We calculated the band gaps on the k-point mesh for 13 crystals of space group C2/m that contain oxygen, using PBE+U in VASP, and collected the results in the table that follows. A gap below 0.1 eV counts as zero. Keep in mind that the mean atomic mass is fixed by the formula and isn't calculated.

```
crystal	gap on the k-point mesh (eV)	mean atomic mass (u)
KNi2O3	0.2	34.08
V4PbO8	0.9	41.46
Na2Ti4Cr2O13	0.0	26.16
KLaMnO3	0.8	46.82
LaMn6CoO12	0.0	35.97
K2Ti7Cr2O19	0.6	27.37
Na3Mn2SbO6	1.4	33.05
K3GdO3	2.0	46.08
Cs2Na2VO4	1.3	47.42
Li3Fe2NiO6	0.0	23.93
Mn2Ge2O7	0.7	33.38
Rb2Nb4Mn2O13	1.6	40.97
V2FeNiO8	0.0	28.70
```

The mean atomic mass and the band gap on the k-point mesh go the same way on the whole, in that the higher the one, the larger the other, as a rule rather than without fail. An exception is LaMn6CoO12: its mean atomic mass is higher than that of K2Ti7Cr2O19 (35.97 u against 27.37 u), yet its band gap on the k-point mesh is smaller (0.0 eV against 0.6 eV). Averaged over the 3 crystals that contain nickel, the band gap on the k-point mesh is 0.1 eV. For the remaining ones it is 0.9 eV.